# Point defects in crystals that contain aluminium and their maximum atomic spin moment and maximum shift of a host atom

So what's in the table: 17 point defects in crystals that contain aluminium, with maximum atomic spin moment and maximum shift of a host atom for each, worked out using PBEsol in VASP.

```
crystal       crystal structure                                                                       defect  max. spin moment of an atom (μB)  max. shift of a host atom (Å)
Li2AlFeO4                Pmn2_1                                                 Li vacancy, cell of 31 atoms                             3.744                            0.2
Al4FeHgS8                 F-43m                          S vacancy (next to 3 Al and 1 Fe), cell of 27 atoms                             2.756                            0.6
La2AlFeO6                   R-3                                                 Fe vacancy, cell of 39 atoms                             1.673                            0.2
CeAl2               cubic Laves                                          Ce-on-Al antisite, cell of 24 atoms                             0.487                            0.2
AlIn5N6                    P3m1                                   In vacancy (site 4 of 5), cell of 35 atoms                             0.483                            0.3
Al2In5N7                     C2                                   In vacancy (site 1 of 3), cell of 27 atoms                             0.464                            0.3
LiAlO2                     R-3m  F interstitial, −0.75% biaxial strain in the (0001) plane, cell of 29 atoms                             0.421                            0.4
MgAlInO4                   Imma                                                 Al vacancy, cell of 27 atoms                             0.413                            0.4
Al3InO6                      R3                                                 In vacancy, cell of 39 atoms                             0.406                            0.2
AlNi6Bi                  P4/mmm                                                 Bi vacancy, cell of 31 atoms                             0.252                            0.2
GaAlN2                     P3m1                                            Al interstitial, cell of 37 atoms                             0.212                            1.2
ScAl2GaN4                    Pm                    N vacancy (next to 1 Al, 1 Ga and 2 Sc), cell of 31 atoms                             0.156                            0.2
Al4GaP5                      Cm                                    P vacancy (site 2 of 5), cell of 29 atoms                             0.146                            0.4
Al2InSb3                  I-4m2                                             H interstitial, cell of 31 atoms                             0.130                            0.6
MgAl2Ga2CdO8               Imm2                                          Mg-on-Al antisite, cell of 28 atoms                             0.124                            0.2
Mg2AlIN2                  I-4m2                                                  I vacancy, cell of 29 atoms                             0.019                            0.2
AlFe3N4                     R3m                                   Fe vacancy (site 1 of 3), cell of 31 atoms                             0.003                            0.1
```

The largest maximum atomic spin moment in the table belongs to the Li vacancy in Li2AlFeO4, at 3.744 μB, and the smallest to the Fe vacancy in AlFe3N4, at 0.003 μB. If you try to line up maximum shift of a host atom against maximum atomic spin moment here, no pattern really shows up.